**Results for point defects in crystals that contain silicon: outward shift of the neighbours, defect formation energy and maximum shift of a host atom**

For 12 point defects in crystals that contain silicon, the outward shift of the neighbours, defect formation energy and maximum shift of a host atom were calculated with MACE-MPA-0, using MACE, and are collected in the table.

| crystal | crystal structure | defect | mean outward shift of neighbours (Å) | defect formation energy (eV) | max. shift of a host atom (Å) |
|---|---|---|---|---|---|
| Si3Sn | P-4m2 | Sn-on-Si antisite (next to 2 Si and 2 Sn), cell of 32 atoms | 0.17 | −0.2 | 0.185 |
| Li2CdSiO4 | C2/m | O vacancy (5-fold site), −2.4% biaxial strain in the (001) plane, cell of 23 atoms | 0.12 | 5.6 | 0.827 |
| CaMgSi | Pnma | Mg-on-Si antisite, cell of 24 atoms | 0.10 | 2.0 | 0.113 |
| PdSi | Pnma | Si-on-Pd antisite, cell of 32 atoms | 0.01 | 1.3 | 0.068 |
| Ni3RuSi8 | Pm-3m | Ni vacancy, cell of 23 atoms | −0.06 | 2.2 | 0.273 |
| SiGe2SnO8 | P2 | O vacancy (site 3 of 4), cell of 23 atoms | −0.08 | 3.9 | 0.472 |
| HfSi2 | Cmcm | Hf vacancy, cell of 29 atoms | −0.10 | 3.7 | 0.175 |
| MoSiC2 | P6_3mc | C vacancy (next to 1 Mo and 3 Si), cell of 31 atoms | −0.10 | 1.7 | 0.271 |
| Mn3Si | Fm-3m | Si vacancy, cell of 31 atoms | −0.11 | 1.8 | 0.115 |
| Si5Ge7N16 | P1 | N vacancy (site 15 of 16), cell of 27 atoms | −0.12 | 2.9 | 0.242 |
| Si | Cmcm | Si vacancy (site 3 of 3), cell of 59 atoms | −0.22 | 2.4 | 0.359 |
| SiGeO4 | Pc | O vacancy (site 1 of 4), cell of 23 atoms | −0.28 | 3.7 | 0.719 |

The maximum shift of a host atom ranges from 0.068 Å for the Si-on-Pd antisite in PdSi to 0.827 Å for the O vacancy in Li2CdSiO4. In general, the maximum shift of a host atom is larger where the defect formation energy is higher. Not all crystals follow this pattern. For the Hf vacancy in HfSi2, the defect formation energy is 3.7 eV and thus higher than the 2.2 eV of the Ni vacancy in Ni3RuSi8, while the maximum shift of a host atom of the Hf vacancy in HfSi2 (0.175 Å) is smaller than that of the Ni vacancy in Ni3RuSi8 (0.273 Å). The 3 crystals that contain oxygen have a mean maximum shift of a host atom of 0.673 Å, against 0.200 Å for the remaining crystals.

The defect energies refer to the pure elements as the source and sink of exchanged atoms. The defects are neutral.